The table lists 21 phosphorus-doped crystals with their change in volume per atom and distance to the site's neighbours, calculated with PBEsol in GPAW.

| crystal | crystal structure | defect | change in volume (%) | mean distance to neighbours (Å) |
|---|---|---|---|---|
| Si5Ge5Sn2 | Pm | P-doped, cell of 24 atoms | −0.15 | 2.526 |
| Si8Ge3Sn | P3m1 | P-doped, cell of 36 atoms | −0.07 | 2.397 |
| Si3As4 | P-43m | P-doped, cell of 28 atoms | −0.86 | 2.294 |
| NbSiC2 | P-4m2 | P-doped, cell of 32 atoms | 2.50 | 2.370 |
| Si11Ge | P3m1 | P-doped, cell of 48 atoms | −0.43 | 2.347 |
| InCuSe2 | I-42d | P-doped, cell of 32 atoms | −0.99 | 2.358 |
| Ge7Sn | Cm | P-doped, cell of 32 atoms | −0.34 | 2.460 |
| Si3Ge | Pmm2 | P-doped, +1% biaxial strain in the (100) plane, cell of 32 atoms | −0.62 | 2.353 |
| LiScTe4 | P2_1/c | P-doped, cell of 24 atoms | −2.51 | 2.593 |
| SiSn | P3m1 | P-doped, cell of 24 atoms | −2.30 | 2.585 |
| Mn2SeS | R-3m | P-doped, cell of 28 atoms | −2.71 | 2.389 |
| Cu2ZnSnSe4 | I-42m | P-doped, cell of 32 atoms | −0.95 | 2.312 |
| NbWC2 | P-6m2 | P-doped, cell of 32 atoms | 3.03 | 2.381 |
| Si2Ge | C2/m | P-doped, cell of 24 atoms | −0.92 | 2.364 |
| Ge | P6_3/mmc | P-doped, cell of 36 atoms | −0.48 | 2.417 |
| Zn2Sn3O8 | P6_3mc | P-doped, cell of 26 atoms | 2.60 | 2.521 |
| RuGe | P2_13 | P-doped, cell of 32 atoms | −0.24 | 2.764 |
| Zn2TeSe | P3m1 | P-doped, cell of 36 atoms | −2.29 | 2.297 |
| ZrO2 | P4_2/nmc | P-doped, cell of 24 atoms | 8.28 | 2.372 |
| Cd3Hg3Te4S2 | Pm | P-doped, cell of 24 atoms | −3.14 | 2.479 |
| Ag2O | Pn-3m | P-doped, cell of 24 atoms | 4.37 | 2.273 |

- The largest distance to the site's neighbours belongs to P-doped RuGe, at 2.764 Å. The smallest belongs to P-doped Ag2O, at 2.273 Å.
- Sorting the crystals by distance to the site's neighbours gives no clear pattern in their change in volume per atom.
- P-doped NbSiC2 and P-doped ZrO2 have nearly the same distance to the site's neighbours, 2.370 Å and 2.372 Å, but clearly different changes in volume per atom, 2.50 % and 8.28 %.